**A table of crystals of space group P-3m1 with their volume per atom, transverse speed of sound, Poisson's ratio and longitudinal speed of sound**

Calculations with EAM in LAMMPS supply the volume per atom, transverse speed of sound, Poisson's ratio and longitudinal speed of sound of 11 crystals of space group P-3m1, and these values make up the table below.

```
crystal   volume per atom (Å³)  transverse speed of sound (km/s)  Poisson's ratio  longitudinal speed of sound (km/s)
AlFe2Co3                 11.86                               3.0            0.322                                 5.8
CoAg                     14.27                               2.2            0.350                                 4.6
Fe3Co2Pt                 11.47                               2.6            0.343                                 5.4
AlAg                     17.05                               2.0            0.370                                 4.4
Fe5Pd                    12.48                               2.2            0.349                                 4.5
Ni2Pd                    12.48                               2.3            0.336                                 4.7
Fe3Co2Ni                 11.42                               2.7            0.342                                 5.4
Co3Ni2Ag                 12.30                               2.3            0.351                                 4.7
FeCo3                    11.21                               2.5            0.358                                 5.2
Fe3Co2Pd                 11.95                               2.6            0.348                                 5.4
CoNi2                    10.98                               3.0            0.311                                 5.6
```

A general tendency may be observed here: the larger the volume per atom, the lower, as a rule, the transverse speed of sound. The tendency does not hold in every case. Compare AlFe2Co3 and FeCo3: the former has the larger volume per atom (11.86 Å³ against 11.21 Å³), but its transverse speed of sound is higher (3.0 km/s against 2.5 km/s). The largest volume per atom in the table belongs to AlAg (17.05 Å³), the smallest to CoNi2 (10.98 Å³). As one element descends its group in the series Fe3Co2Ni 11.42 Å³, Fe3Co2Pd 11.95 Å³, Fe3Co2Pt 11.47 Å³, the volume per atom shows no consistent rise or fall.